## Calculated change in volume per atom, maximum gap near the Fermi level and distance to the site's neighbours for point defects in crystals that contain arsenic

6 point defects in crystals that contain arsenic. Columns: change in volume per atom, maximum gap near the Fermi level and distance to the site's neighbours. Values calculated with rev-vdW-DF2, run in CP2K.

```
crystal    crystal structure                      defect  change in volume (%)  max. gap near the Fermi level (eV)  mean distance to neighbours (Å)
Ru2BiAsO6                 R3   P-doped, cell of 40 atoms                 0.686                                 0.6                           1.7626
GaAs             zinc blende                      25% Si                −1.360                                 0.4                           2.4252
Al2AsP                 P-4m2   S-doped, cell of 32 atoms                −1.271                                 1.3                           2.4572
Al3In2As5               Imm2   S-doped, cell of 30 atoms                 0.300                                 0.5                           2.5782
AlAs             zinc blende  Br-doped, cell of 54 atoms                 0.843                                 1.4                           2.7666
Al4BSbAs4                 Cm  Pb-doped, cell of 30 atoms                 2.403                                 0.2                           2.8060
```

Of all entries, Br-doped AlAs has the largest maximum gap near the Fermi level and Pb-doped Al4BSbAs4 the smallest (1.4 eV and 0.2 eV). No clear relation between maximum gap near the Fermi level and distance to the site's neighbours in this table.